Maximum zone-centre phonon frequency without LO shift, minimum optical phonon frequency, density and volume per atom of crystals of space group P-3m1

Values of maximum zone-centre phonon frequency without LO shift, minimum optical phonon frequency, density and volume per atom were computed with rVV10 in the unnamed code for 7 crystals of space group P-3m1. They are listed below.

```
crystal   max. phonon at Γ, no LO shift (cm⁻¹)  min. optical phonon at Γ (cm⁻¹)  density (g/cm³)  volume per atom (Å³)
Lu2Ge2O5                                473.49                             -175              7.3                 14.53
MoSn4S10                                345.52                             -135              4.4                 22.56
CdSb4Te7                                155.34                               19              6.2                 33.29
ZrSnTe4                                 195.15                               19              6.1                 32.67
ZrSnSe4                                 239.75                               22              5.5                 26.64
ZrSnS4                                  334.00                               28              4.0                 23.34
GeSnTe4                                 132.67                               40              6.2                 31.16
```

- There is a tendency for the maximum zone-centre phonon frequency without LO shift to be lower in crystals whose volume per atom is larger.
- CdSb4Te7 has a larger volume per atom than GeSnTe4 (33.29 Å³ against 31.16 Å³), but its maximum zone-centre phonon frequency without LO shift is higher (155.34 cm⁻¹ against 132.67 cm⁻¹).
- Of all crystals in the table, Lu2Ge2O5 has the highest maximum zone-centre phonon frequency without LO shift, at 473.49 cm⁻¹. GeSnTe4 has the lowest, at 132.67 cm⁻¹.
- The maximum zone-centre phonon frequency without LO shift decreases steadily along ZrSnS4 334.00 cm⁻¹, ZrSnSe4 239.75 cm⁻¹, ZrSnTe4 195.15 cm⁻¹, in which a single element is replaced by the heavier members of its group.

In the table of phonon frequencies, a negative value denotes an imaginary frequency. An imaginary frequency indicates that the structure is not stable in this form.